## A table of maximum atomic spin moment, gap between filled and empty levels and maximum shift of a host atom for point defects in crystals that contain oxygen

The table below lists the maximum atomic spin moment, gap between filled and empty levels and maximum shift of a host atom of 9 point defects in crystals that contain oxygen, all calculated with PBEsol in VASP.

```
crystal,crystal structure,defect,max. spin moment of an atom (μB),gap between filled and empty levels (eV),max. shift of a host atom (Å)
La2Ti2SiO9,C2/m,"La vacancy (7-fold site), cell of 27 atoms",0.62,0.000,0.60
AlGaIn2O6,Cm,"In vacancy (4-fold site), cell of 29 atoms",0.61,0.073,0.34
BeO,wurtzite,"Be vacancy, cell of 35 atoms",0.32,0.000,0.17
LiAlO2,P4_12_12,"Al vacancy, cell of 31 atoms",0.52,0.309,0.31
LaTaO4,P2_1/c,"Ta vacancy, cell of 23 atoms",0.33,0.799,1.38
BaSnO3,cubic perovskite,"Ba vacancy, cell of 34 atoms",0.09,0.000,0.15
Cu2PtWO6,R-3,"Cu vacancy, cell of 39 atoms",0.22,0.000,0.10
SrTiO3,cubic perovskite,"H interstitial, cell of 41 atoms",0.30,0.281,0.18
TaAlO4,C2/m,"Al vacancy, cell of 35 atoms",0.36,0.000,0.26
```

The maximum shift of a host atom ranges from 0.10 Å for the Cu vacancy in Cu2PtWO6 up to 1.38 Å for the Ta vacancy in LaTaO4. As a rule, crystals with a larger maximum shift of a host atom also have a larger maximum atomic spin moment, though there are exceptions. Compare the Ta vacancy in LaTaO4 with the In vacancy in AlGaIn2O6. Although the Ta vacancy in LaTaO4 has the larger maximum shift of a host atom of the two (1.38 Å and 0.34 Å), its maximum atomic spin moment of 0.33 μB is smaller than the 0.61 μB of the In vacancy in AlGaIn2O6.